Using GPAW at the PBE level, the work function and density of states near the Fermi level were obtained for 7 films that contain platinum. They are listed below. Before these calculations, the structures were relaxed with PBEsol.

```
crystal         crystal structure                     film  work function (eV)  DOS within 0.2 eV of the Fermi level (states/eV per atom)
LiMg2Pt(110)              Heusler                    6.8 Å                 3.8                                                        0.4
NiPt2Te3(100)                   –   8 Å, Te at the surface                 4.7                                                        0.5
PtSb2(11-20)                P-3m1                    5.9 Å                 4.7                                                        0.5
BaPtSi3(100)                 I4mm                    4.4 Å                 3.5                                                        0.5
CuPt(11-20)                  R-3m                    9.5 Å                 4.8                                                        0.6
Al2Ni3Pt(110)                   –  12 Å, Pt at the surface                 5.1                                                        0.6
Co4Pt2Rh3(001)                  –  12 Å, Pt at the surface                 5.3                                                        1.4
```

The work function ranges from 3.5 eV for BaPtSi3(100) to 5.3 eV for Co4Pt2Rh3(001). There is a general tendency for the density of states near the Fermi level to increase with the work function. LiMg2Pt(110) and BaPtSi3(100) go against this: LiMg2Pt(110) has the larger work function (3.8 eV against 3.5 eV), yet its density of states near the Fermi level is lower (0.4 states/eV per atom against 0.5 states/eV per atom).